### How point defects in crystals that contain nitrogen differ in distance to the site's neighbours and maximum gap near the Fermi level

Calculations with r2SCAN in the unnamed code give the distance to the site's neighbours and maximum gap near the Fermi level of 9 point defects in crystals that contain nitrogen, collected in the table below.

| crystal | crystal structure | defect | mean distance to neighbours (Å) | max. gap near the Fermi level (eV) |
|---|---|---|---|---|
| MgCN2 | R-3m | Ag-doped, cell of 64 atoms | 2.36 | 3.642 |
| BaHfN2 | P4/nmm | Ge-doped, cell of 32 atoms | 2.56 | 0.459 |
| ScN | P6_3/mmc | C-doped, cell of 32 atoms | 2.21 | 0.630 |
| YN | rock salt | 3.7% Sr | 2.57 | 0.664 |
| SiGe5N8 | Pm | Se-doped, cell of 28 atoms | 2.48 | 1.485 |
| CsCSN | Pnma | 12.5% Sb | 2.08 | 2.529 |
| AlGa5N6 | P3m1 | Ge-doped, cell of 48 atoms | 1.91 | 2.399 |
| Al6C3N2 | R-3m | Sn-doped, cell of 44 atoms | 2.11 | 0.340 |
| Sc2InN3 | Immm | 25% Zr | 2.26 | 1.388 |

Looking at distance to the site's neighbours alone, YN with 3.7% Sr leads with 2.57 Å, and Ge-doped AlGa5N6 trails with 1.91 Å. Knowing the maximum gap near the Fermi level of a crystal here says little about its distance to the site's neighbours.